The table below lists the band gaps of 12 crystals that contain sodium, calculated with MS2 in GPAW. For the structure relaxation, PBE was used, which is not the method behind the values shown here. You do not need a calculation for the mean atomic mass: it is determined by the formula alone.

\begin{tabular}{lrr}
\hline
crystal & mean atomic mass (u) & band gap (eV) \\
\hline
Na2ZnS2 (P2\_1/c) & 35.1 & 2.708 \\
NaAlGe (P4/nmm) & 40.9 & 0.000 \\
NaGaSe2 (I4/mcm) & 62.7 & 1.974 \\
Na3ICl2 (P-3m1) & 44.5 & 3.590 \\
Na2Bi2TeS3 (Cm) & 86.0 & 1.282 \\
NaCuH2O2 (P-4m2) & 20.1 & 0.000 \\
Na4TaSbAs4 (I222) & 69.4 & 1.300 \\
NaIO4 (I4\_1/a) & 35.6 & 2.657 \\
Na2SbH2Cl (Pm) & 34.2 & 0.941 \\
NaGe (Fd-3m) & 47.8 & 0.000 \\
Na2InTl (F-43m) & 91.3 & 0.000 \\
NaAg (Fd-3m) & 65.4 & 0.000 \\
\hline
\end{tabular}

No clear connection between the mean atomic mass and the band gap can be seen in this table.